Listed are 12 point defects in crystals that contain cadmium. For each, maximum shift of a host atom and outward shift of the neighbours were calculated with PET-MAD-S 1.6+D3(BJ), using UPET 0.3.1.

\begin{tabular}{lrrrr}
\hline
crystal & crystal structure & defect & max. shift of a host atom (Å) & mean outward shift of neighbours (Å) \\
\hline
CdHg3Te4 & R3m & Te vacancy (site 3 of 4), cell of 31 atoms & 1.218 & -0.604 \\
CdHgI4 & P-4m2 & Cd vacancy, cell of 23 atoms & 0.919 & -0.312 \\
Cd4Hg2Se5S & Cm & Cd vacancy (site 1 of 4), cell of 35 atoms & 0.331 & -0.276 \\
ZnCd2HgTe4 & P3m1 & Hg-on-Zn antisite, cell of 32 atoms & 0.163 & 0.136 \\
ZnCd3Se4 & P3m1 & Cd-on-Zn antisite, cell of 32 atoms & 0.141 & 0.132 \\
Cd5HgTe6 & P3m1 & Te-on-Cd antisite (site 5 of 5), cell of 36 atoms & 0.316 & 0.161 \\
ZnCd2HgS4 & P3m1 & Zn vacancy, cell of 31 atoms & 0.229 & -0.028 \\
CdHgSeS & P3m1 & Se-on-Hg antisite, cell of 36 atoms & 0.125 & 0.093 \\
CdS & R3m & S vacancy, −0.75\% biaxial strain in the (111) plane, cell of 31 atoms & 0.618 & -0.329 \\
ZnCdSeS & P3m1 & S vacancy, cell of 35 atoms & 0.928 & -0.020 \\
Zn5CdTe6 & Cm & Te vacancy (site 3 of 6), cell of 23 atoms & 1.151 & -0.078 \\
ZnCdTe2 & P3m1 & Zn vacancy, cell of 35 atoms & 0.329 & -0.140 \\
\hline
\end{tabular}

Crystals with a larger maximum shift of a host atom tend to have a smaller outward shift of the neighbours. The Te-on-Cd antisite in Cd5HgTe6 departs from the tendency relative to the Se-on-Hg antisite in CdHgSeS: maximum shift of a host atom 0.316 Å against 0.125 Å, outward shift of the neighbours 0.161 Å against 0.093 Å. Its outward shift of the neighbours is thus larger although its maximum shift of a host atom is larger. Crystals that contain zinc (6 entries) have a mean outward shift of the neighbours of 0.000 Å, the others one of -0.211 Å.